The following table summarises volume per atom, Poisson's ratio and Young's modulus for 16 crystals of three elements. The values were computed in UPET at the PET-MAD-S 1.6 level.

| crystal | structure | volume per atom (Å³) | Poisson's ratio | Young's modulus (GPa) |
|---|---|---|---|---|
| Zr3TaC4 | Pm-3m | 12.5 | 0.2098 | 380.15 |
| Nb5MoN6 | P-31m | 10.7 | 0.2095 | 503.44 |
| BaHfZn2 | P4/mmm | 23.7 | 0.3043 | 65.23 |
| Na4BrF3 | Pm-3m | 16.8 | 0.2525 | 51.64 |
| In5As2P3 | C2 | 26.8 | 0.3040 | 71.69 |
| NaBeAs | half-Heusler | 16.4 | 0.2950 | 76.64 |
| Cs3BrCl2 | Immm | 44.7 | 0.2989 | 15.91 |
| ZrTi7S8 | P-6m2 | 15.3 | 0.2332 | 193.79 |
| Ti2GaC | R-3m | 13.6 | 0.2122 | 240.04 |
| Li2MgCd | P6_3/mmc | 21.0 | 0.4039 | 15.93 |
| Nb6AlAs | Pm-3 | 17.3 | 0.2960 | 166.89 |
| Hf4Ta3C7 | C2/m | 11.8 | 0.2252 | 385.51 |
| Al2CoRu | Heusler | 12.3 | 0.2372 | 314.38 |
| InWO4 | Cmmm | 11.9 | 0.3328 | 231.13 |
| GeSnPb2 | R3m | 35.4 | 0.3285 | 41.75 |
| Zr2HfN3 | P2_1/m | 12.0 | 0.2436 | 325.09 |

Of the crystals listed, Li2MgCd has the highest Poisson's ratio, at 0.4039, and Nb5MoN6 the lowest, at 0.2095. The Poisson's ratio and the Young's modulus tend to move in opposite directions, a higher Poisson's ratio usually being accompanied by a lower Young's modulus. An exception is seen for InWO4 and Na4BrF3: InWO4 has the higher Poisson's ratio of the two (0.3328 against 0.2525), yet its Young's modulus is higher (231.13 GPa against 51.64 GPa). A similar Poisson's ratio does not imply a similar Young's modulus: Nb5MoN6 and Ti2GaC, with 0.2095 and 0.2122, have a Young's modulus of 503.44 GPa and 240.04 GPa, respectively.